For 10 crystals of space group P4/nmm, the lattice parameters a were calculated with PBEsol, using the unnamed code, and the results are collected in the following table. Unlike the other quantities, the mean atomic mass is not calculated but derived from the chemical formula.

```
crystal   a (Å)  mean atomic mass (u)
SrCaF4   3.9462                    34
MgCdO2   3.1869                    42
CaCdO2   3.3559                    46
CdCoO2   3.1697                    51
CeSnO4   3.7104                    54
FeMo     3.0358                    76
InMo     3.2394                   105
AlAu     3.5430                   112
Pb2SeS   4.2446                   131
WMo      3.1412                   140
```

The lattice parameter a is largest for Pb2SeS, at 4.2446 Å, and smallest for FeMo, at 3.0358 Å. Comparing the lattice parameter a with the mean atomic mass across the table reveals no consistent pattern.